8 films that contain phosphorus are listed below with their mean nearest-neighbour distance, electron affinity and band gap. All values were calculated with r2SCAN in the unnamed code.

| crystal | crystal structure | film | mean nearest-neighbour distance (Å) | electron affinity (eV) | band gap (eV) |
|---|---|---|---|---|---|
| Sr2ZnBiP(010) | P2_1/m | 4.5 Å | 2.5525 | 2.7 | 1.4 |
| Ca4P2O(100) | I4/mmm | 4.5 Å | 2.5343 | 1.8 | 1.4 |
| Ba4P2O(110) | Cmce | 16.2 Å | 2.8208 | 1.3 | 1.3 |
| GaInAsP(010) | Cm | 4.1 Å | 2.3702 | 3.6 | 2.2 |
| ZnSnAsP(010) | Cc | 4.1 Å | 2.3872 | 4.2 | 1.2 |
| Cs4CdAsP(11-20) | R3m | 15.5 Å | 3.0827 | 1.7 | 0.7 |
| Ba3P4(010) | Fdd2 | 13.8 Å | 2.6490 | 2.2 | 0.7 |
| OsP2(010) | Pnnm | 8.8 Å | 2.2483 | 5.1 | 0.3 |

The largest band gap belongs to GaInAsP(010), at 2.2 eV. The smallest band gap belongs to OsP2(010), at 0.3 eV. No trend links the band gap to the electron affinity among the listed crystals.